### Worked example: static permittivity, band gap and electronic permittivity of crystals of four elements

Using the unnamed code at the r2SCAN level, we computed the static permittivity, band gap and electronic permittivity of 18 crystals of four elements. The table collects these results.

```
crystal              static relative permittivity  band gap (eV)  electronic relative permittivity
Al3AgAs2Se2 (P-4m2)                          9.23          1.655                               7.1
ZnAlAsS (R3m)                                9.77          1.818                               6.8
Zn4Si3GeN8 (P1)                              9.20          3.229                               4.8
Y2Sc3GaN6 (R3)                              28.84          1.532                               6.3
Mg2AlAgTe4 (I-42m)                           8.17          2.307                               6.0
Ag2AsPN4 (I-4)                              11.57          1.653                               6.0
ZrTiN2O (I4mm)                              23.74          1.365                               6.5
MgZnTeSe (Cc)                                8.57          2.372                               5.8
Ga3InTe2S4 (Cm)                              8.47          2.347                               5.7
Mg2AlAgS4 (I-42m)                            6.87          2.946                               4.4
Mg2GeSnO6 (C2/m)                            18.18          3.182                               3.7
AlGa4InN6 (Cm)                              10.08          2.113                               5.5
KNa2SbS4 (I-42m)                            10.41          2.499                               4.0
Cs2Ca2AsP (P4mm)                            11.39          1.945                               5.3
MgCdSi2As4 (I-4)                            12.18          1.607                               9.9
CsK3Tl4O4 (P1)                               9.86          1.596                               4.6
Sr2SiGeN4 (I-4)                             14.12          4.005                               5.0
CsPH2O4 (P2_1)                               5.77          5.966                               2.3
```

In most cases, the crystal with the larger band gap has the lower electronic permittivity. A counterexample is found in Mg2AlAgTe4 and CsK3Tl4O4: 2.307 eV against 1.596 eV in band gap, so Mg2AlAgTe4 has the larger band gap, but 6.0 against 4.6 in electronic permittivity, so its electronic permittivity is higher.

Another case that goes against the trend involves Sr2SiGeN4 and KNa2SbS4. Although the band gap of Sr2SiGeN4 (4.005 eV) is larger than that of KNa2SbS4 (2.499 eV), the electronic permittivity of Sr2SiGeN4 (5.0) is higher than that of KNa2SbS4 (4.0). Compare MgCdSi2As4 and CsK3Tl4O4. The band gap hardly differs (1.607 eV against 1.596 eV), while the electronic permittivity differs clearly (9.9 against 4.6).